Band gaps for a set of crystals of space group R3m

For 12 crystals of space group R3m, we calculated the band gaps using PBE+D3(BJ) as implemented in Quantum ESPRESSO 7.5, and the results are collected here. The geometries used here come from earlier relaxations with PBEsol. Unlike the other columns, the mean atomic mass follows from the composition.

| crystal | band gap (eV) | mean atomic mass (u) |
|---|---|---|
| HgZnTe2 | 0.00 | 130.3 |
| In3Au2Sb | 0.00 | 143.4 |
| KBrO3 | 3.59 | 33.4 |
| In4As3P | 0.00 | 89.4 |
| Mg4TeSeS2 | 1.34 | 46.0 |
| MgZnTe2 | 1.39 | 86.2 |
| CdHg4Te4Se | 0.00 | 150.4 |
| Al6GaP7 | 1.52 | 32.0 |
| NaBiSeS | 1.33 | 85.8 |
| Ga4As3P | 0.74 | 66.8 |
| Ga4InSb5 | 0.00 | 100.3 |
| Al4As3P | 1.38 | 45.5 |

The band gap drops steadily as one element is replaced by the next heavier one in its group (Al4As3P 1.38 eV, Ga4As3P 0.74 eV, In4As3P 0.00 eV). Crystals with a larger band gap tend to have a lower mean atomic mass. Compare MgZnTe2 and Mg4TeSeS2: the band gap is larger for MgZnTe2 (1.39 eV against 1.34 eV), while the mean atomic mass of MgZnTe2 is higher (86.2 u against 46.0 u). The mean band gap comes to 0.00 eV across the 3 crystals that contain indium, and to 1.25 eV across the others.